The table lists 12 crystals that contain sulfur with their band gap and bulk modulus. We calculated these values with PBE, using VASP.

| crystal | structure | band gap (eV) | bulk modulus (GPa) |
|---|---|---|---|
| Mg4Al6SO12 | I-43m | 4.08 | 100.69 |
| ZnBe3Se3S | R3m | 2.64 | 73.77 |
| Rb2S | antifluorite | 1.96 | 15.71 |
| KAg2PS4 | I-42m | 1.24 | 36.91 |
| Cd4TeS3 | P-43m | 0.66 | 48.06 |
| GeSn2S3 | P-3m1 | 0.00 | 56.89 |
| Ge2SeS | R-3m | 0.00 | 60.71 |
| InS | rock salt | 0.00 | 56.97 |
| Lu4SeS3 | Pm-3m | 0.00 | 99.08 |
| Cd5Te2Se2S | R3m | 0.00 | 40.78 |
| Hg3TeS2 | P3m1 | 0.00 | 43.29 |
| Hg3Te2S | I-4m2 | 0.00 | 38.18 |

Mg4Al6SO12 has the highest bulk modulus in the table, at 100.69 GPa. Rb2S has the lowest, at 15.71 GPa. No systematic dependence of the bulk modulus on the band gap appears in these data.